**Point defects in crystals that contain oxygen: calculated maximum shift of a host atom and outward shift of the neighbours**

For 8 point defects in crystals that contain oxygen, the maximum shift of a host atom and outward shift of the neighbours were calculated with PBEsol using Quantum ESPRESSO, and the values are given below.

```
crystal    crystal structure                                               defect  max. shift of a host atom (Å)  mean outward shift of neighbours (Å)
ZrHf2TiO8               C2/m                  Zr-on-Hf antisite, cell of 36 atoms                           0.01                                  0.01
MgZnCdO3              P2_1/m                  Zn-on-Mg antisite, cell of 24 atoms                           0.03                                  0.02
Zr3O                  P6_322                          O vacancy, cell of 23 atoms                           0.04                                  0.02
TaSbO5                    Pm                  Sb-on-Ta antisite, cell of 28 atoms                           0.13                                  0.01
ZrTi3O8                   Cm    Zr-on-Ti antisite (site 3 of 3), cell of 36 atoms                           0.13                                  0.09
SrTiO3                  Amm2            O vacancy (site 2 of 2), cell of 29 atoms                           0.23                                  0.04
Mn3Zn2O8              P6_3mc  O vacancy (next to 2 Mn and 1 Zn), cell of 25 atoms                           0.25                                  0.16
WO3                   P4/nmm            O vacancy (next to 1 W), cell of 31 atoms                           0.37                                  0.37
```

Crystals with a larger outward shift of the neighbours tend to have a larger maximum shift of a host atom as well. One exception is given by the Zn-on-Mg antisite in MgZnCdO3, whose outward shift of the neighbours (0.02 Å) is larger than that of the Sb-on-Ta antisite in TaSbO5 (0.01 Å) while its maximum shift of a host atom (0.03 Å) is smaller than that of the Sb-on-Ta antisite in TaSbO5 (0.13 Å).